# Volume per atom and density in crystals that contain ruthenium

For 8 crystals that contain ruthenium, the volume per atom and density given below were calculated with MACE-MPA-0 using MACE 0.3.16. The mean atomic mass is not a calculated result but follows from the chemical formula.

| crystal | structure | volume per atom (Å³) | mean atomic mass (u) | density (g/cm³) |
|---|---|---|---|---|
| Al4CoPtRu2 | P4/mmm | 13.34 | 70.51 | 8.8 |
| AlRuBi2O6 | R3 | 12.22 | 64.20 | 8.7 |
| CuRuBC | Amm2 | 9.25 | 46.86 | 8.4 |
| Ni7Ru | Fm-3m | 11.38 | 63.99 | 9.3 |
| Ru2Pb2O5 | P4/mmm | 13.93 | 77.39 | 9.2 |
| Al4RhRu3 | Im-3m | 13.58 | 64.26 | 7.9 |
| Fe5Pt2Ru | Cmmm | 13.28 | 96.31 | 12.0 |
| PdRu | C2/m | 14.41 | 103.75 | 12.0 |

Of the crystals listed, PdRu has the largest volume per atom (14.41 Å³) and CuRuBC the smallest volume per atom (9.25 Å³). The volume per atom broadly follows the mean atomic mass: crystals whose mean atomic mass is higher mostly have a larger volume per atom. Fe5Pt2Ru departs from this: its mean atomic mass is higher than that of Al4RhRu3 (96.31 u against 64.26 u), yet its volume per atom is smaller (13.28 Å³ against 13.58 Å³).